## Crystals that contain zinc: minimum optical phonon frequency, bulk modulus and elastic constant C33

This memo reports minimum optical phonon frequency, bulk modulus and elastic constant C33 for 10 crystals that contain zinc. All values come from PET-OMat-S+D3(BJ) calculations in UPET 0.3.1.

| crystal | structure | min. optical phonon at Γ (cm⁻¹) | bulk modulus (GPa) | C33 (GPa) |
|---|---|---|---|---|
| ZrZnI6 | R3 | 26.5 | 12.92 | 23.3 |
| ZnHgI4 | P-4m2 | 18.7 | 14.62 | 16.1 |
| Cs2ZnPbBr6 | I4/m | 12.3 | 24.74 | 37.0 |
| ZnSnSe2 | R3m | 37.2 | 27.55 | 38.8 |
| Zn2HgTe3 | P3m1 | 22.2 | 44.30 | 82.1 |
| Sc2Zn2S5 | P-3m1 | -56.2 | 54.85 | 84.1 |
| Zn6Te2Se3S | P3m1 | 25.0 | 58.31 | 115.0 |
| MgZn2Cd3S6 | P3m1 | 27.5 | 62.62 | 111.2 |
| Zn3HgSeS3 | P3m1 | 32.0 | 65.74 | 126.5 |
| Zn3HgS4 | P3m1 | 31.1 | 69.74 | 134.8 |

A higher bulk modulus usually goes with a higher elastic constant C33 in this set. ZnHgI4 and ZrZnI6 go the other way. ZnHgI4 has the higher bulk modulus, 14.62 GPa against 12.92 GPa, and still its elastic constant C33 is lower, 16.1 GPa against 23.3 GPa. Averaged over the 5 crystals that contain sulfur, the elastic constant C33 is 114.3 GPa. The other crystals average 39.5 GPa. Zn3HgS4 has the highest elastic constant C33 in the table, at 134.8 GPa, and ZnHgI4 the lowest, at 16.1 GPa. Negative numbers in the frequency column mark imaginary phonon modes, and an imaginary mode indicates that this form of the structure is not stable.